### Volume per atom and density for a set of crystals that contain zirconium

Calculations with LDA in VASP supply the volume per atom and density of 9 crystals that contain zirconium, and these values make up the table below.

```
crystal             volume per atom (Å³)  density (g/cm³)
ZrHf2Al (Pmm2)                      19.7             10.0
ZrSe (NiAs type)                    19.0              7.4
ZrTiS4 (P-4m2)                      18.4              4.0
ZrTaNb2W2 (Pmma)                    17.9             12.8
ScZrRu2 (P4/mmm)                    16.0              8.8
ZrTiNi2Si4 (Pm)                     13.2              5.8
ZrNbGe2O6 (P4/mmm)                  12.9              5.5
Zr2CN (Pnnm)                        12.1              7.2
Zr2Hf2TiN5 (I4mm)                   11.0              9.9
```

The volume per atom is largest for ZrHf2Al, which reaches 19.7 Å³, and smallest for Zr2Hf2TiN5, which has 11.0 Å³. For these crystals, knowing the volume per atom tells us little about the density. We recall that density equals the mean atomic mass over the volume per atom. If the mass is given in u and the volume in Å³, the factor 1.6605 converts the result to g/cm³.